The table lists the density of states near the Fermi level and work function of 6 films with (001) faces, which we calculate with PBEsol in Quantum ESPRESSO 7.5. The crystal structures stem from an earlier relaxation with LDA.

\begin{tabular}{lrrrr}
\hline
crystal & crystal structure & film & DOS within 0.2 eV of the Fermi level (states/eV per atom) & work function (eV) \\
\hline
Ag(001) & fcc & 8.0 Å & 0.26 & 4.363 \\
Ba2IrO4(001) & – & 13 Å, Ba at the surface & 0.49 & 2.065 \\
BaSrIrO4(001) & – & 13 Å, Sr at the surface & 0.54 & 2.831 \\
RhSn(001) & P2\_13 & 7.6 Å & 0.59 & 4.491 \\
VO2(001) & P4\_2/mnm & 6.8 Å & 0.65 & 4.373 \\
Pt(001) & fcc & 11.7 Å & 1.81 & 5.803 \\
\hline
\end{tabular}

Among the crystals, Pt(001) reaches the highest density of states near the Fermi level with 1.81 states/eV per atom, while Ag(001) shows the lowest density of states near the Fermi level with 0.26 states/eV per atom. Crystals with a larger work function mostly have a higher density of states near the Fermi level as well. A comparison of Ag(001) and Ba2IrO4(001) runs against this tendency. Ag(001) has the larger work function of the two (4.363 eV against 2.065 eV), while its density of states near the Fermi level (0.26 states/eV per atom) is lower than that of Ba2IrO4(001) (0.49 states/eV per atom).